## Calculated minimum direct gaps of crystals that contain tellurium

The table lists the minimum direct gaps of 11 crystals that contain tellurium, calculated with rSCAN in VASP. The calculations were performed on structures relaxed beforehand with r2SCAN. The mean atomic mass is not a result of the calculations but follows directly from the chemical formula.

```
crystal     structure  minimum direct gap (eV)  mean atomic mass (u)
Tl4PbTe3       I4/mcm                     0.42                175.94
Pb4Te3S          C2/m                     1.00                155.46
BaPdTe         I4_1md                     0.53                123.78
InGe2SbTe5         Cm                     0.47                113.32
AlInAg2Te4        I-4                     1.02                108.49
ZnCdTe2        Pmn2_1                     1.32                108.25
Mg3Zn5Te8        Pmm2                     1.96                 88.79
YTeCl          P6_3mc                     2.50                 83.99
Zn3CdTe2S2       Cmm2                     1.13                 78.48
Mg5Te3Se2        C2/m                     1.41                 66.23
Ca2WTeO8          I-4                     3.64                 43.30
```

The largest minimum direct gap in the table belongs to Ca2WTeO8 (3.64 eV), the smallest minimum direct gap to Tl4PbTe3 (0.42 eV). Mean atomic mass and minimum direct gap are negatively correlated in this set: crystals whose mean atomic mass is higher mostly have a smaller minimum direct gap. This does not apply to every pair. Pb4Te3S has a higher mean atomic mass than InGe2SbTe5 (155.46 u and 113.32 u) and nevertheless a larger minimum direct gap (1.00 eV and 0.47 eV).